Table of minimum direct gaps for crystals that contain lead

For 8 crystals that contain lead, the table gives the minimum direct gaps as calculated with HSE06. The calculations were run in VASP. Before these calculations, the structures had been relaxed with a different method, PBEsol. Unlike the other columns, the mean atomic mass needs no calculation, since it is fixed by the formula alone.

```
crystal      structure  minimum direct gap (eV)  mean atomic mass (u)
Pb3P2O8             C2                      5.1                 62.43
Cd4Pb2Se3S3       P3m1                      2.0                 99.76
SrTi2PbO6         Amm2                      3.7                 48.65
Si2PbN4             Cc                      2.5                 45.63
Li2PbO3           C2/c                      2.5                 44.85
HfPbO3            P4mm                      3.7                 86.74
PbZrO3            Amm2                      4.0                 69.28
BaZrHfPbO6        Pmmm                      5.2                 71.02
```

At 5.2 eV, the minimum direct gap of BaZrHfPbO6 is the largest in this set, while Cd4Pb2Se3S3 has the smallest minimum direct gap, 2.0 eV. In this table, the minimum direct gap and the mean atomic mass show no clear relation to each other.